Progress table: gap between filled and empty levels and defect formation energy of point defects in crystals that contain cadmium

The table below lists the gap between filled and empty levels and defect formation energy I have calculated so far for 9 point defects in crystals that contain cadmium, using PBEsol in SIESTA.

```
crystal     crystal structure                                                                             defect  gap between filled and empty levels (eV)  defect formation energy (eV)
CdSnAs2                 I-42d                                                       Cd vacancy, cell of 31 atoms                                      0.00                          1.87
KCd4P3                   R-3m  P vacancy (4-fold site), −3% biaxial strain in the (0001) plane, cell of 31 atoms                                      0.00                          1.41
MgZn2CdO4                P3m1                                                  Mg interstitial, cell of 33 atoms                                      0.42                         −0.71
MgCdI4                      –                         I vacancy (next to 2 Cd and 1 Mg), sheet, cell of 35 atoms                                      0.00                          3.12
Zn3CdSn2O8                 Pm                                                   O interstitial, cell of 29 atoms                                      0.72                          0.90
Cd3Te2Se                   Pm                                  Te-on-Se antisite (site 2 of 2), cell of 24 atoms                                      0.63                          0.54
Cd4Se3S                    Cm                                         Cd vacancy (site 1 of 4), cell of 31 atoms                                      0.00                          3.33
MgCdSe2                 I-42d                                                Mg-on-Cd antisite, cell of 32 atoms                                      1.72                         −1.39
Mg4ZnCdAs4                 P1                        Zn-on-As antisite (next to 1 Cd and 6 Mg), cell of 30 atoms                                      0.00                          2.81
```

On the whole, a smaller gap between filled and empty levels is mostly found in the crystals whose defect formation energy is higher. The trend fails for the O interstitial in Zn3CdSn2O8 and the Mg interstitial in MgZn2CdO4. The O interstitial in Zn3CdSn2O8 leads in defect formation energy, 0.90 eV to −0.71 eV, and yet its gap between filled and empty levels of 0.72 eV is larger than the 0.42 eV of the Mg interstitial in MgZn2CdO4. The defect formation energy ranges from −1.39 eV for the Mg-on-Cd antisite in MgCdSe2 to 3.33 eV for the Cd vacancy in Cd4Se3S. The defects are neutral, and their energies are for atoms exchanged with the pure elements.